Calculated density of states near the Fermi level, degree of spin polarisation near the Fermi level and maximum atomic spin moment for crystals that contain iron

Listed below are density of states near the Fermi level, degree of spin polarisation near the Fermi level and maximum atomic spin moment of 11 crystals that contain iron. All values were calculated with RPBE using GPAW 26.7.0. All calculations use structures relaxed with PBEsol.

| crystal | structure | DOS within 0.2 eV of the Fermi level (states/eV per atom) | degree of spin polarisation (%) | max. spin moment of an atom (μB) |
|---|---|---|---|---|
| TiFeSb2O6 | Pmm2 | 0.2 | 84.25 | 3.41 |
| HfFe2PbO6 | R32 | 0.5 | 73.18 | 2.66 |
| LaFeO3 | cubic perovskite | 0.5 | 63.84 | 2.44 |
| FeBiS3 | R3m | 0.6 | 52.09 | 2.29 |
| AlFePtRh | Pmmm | 0.7 | 68.14 | 2.96 |
| FeGe | P6/mmm | 0.7 | 52.03 | 1.38 |
| FeB | Pnma | 0.8 | 74.54 | 1.21 |
| Fe3Sn | Fm-3m | 0.8 | 36.39 | 2.53 |
| Fe2CoPd3 | Amm2 | 1.0 | 72.11 | 2.86 |
| FeCu | P4/mmm | 1.0 | 57.95 | 2.48 |
| Fe2Co3Ni3 | R-3m | 1.4 | 77.04 | 2.66 |

The density of states near the Fermi level is highest for Fe2Co3Ni3 and lowest for TiFeSb2O6. Knowing the maximum atomic spin moment of a crystal here says little about its density of states near the Fermi level. Averaged over the 3 crystals that contain oxygen, the density of states near the Fermi level is 0.4 states/eV per atom, against 0.9 states/eV per atom for the rest.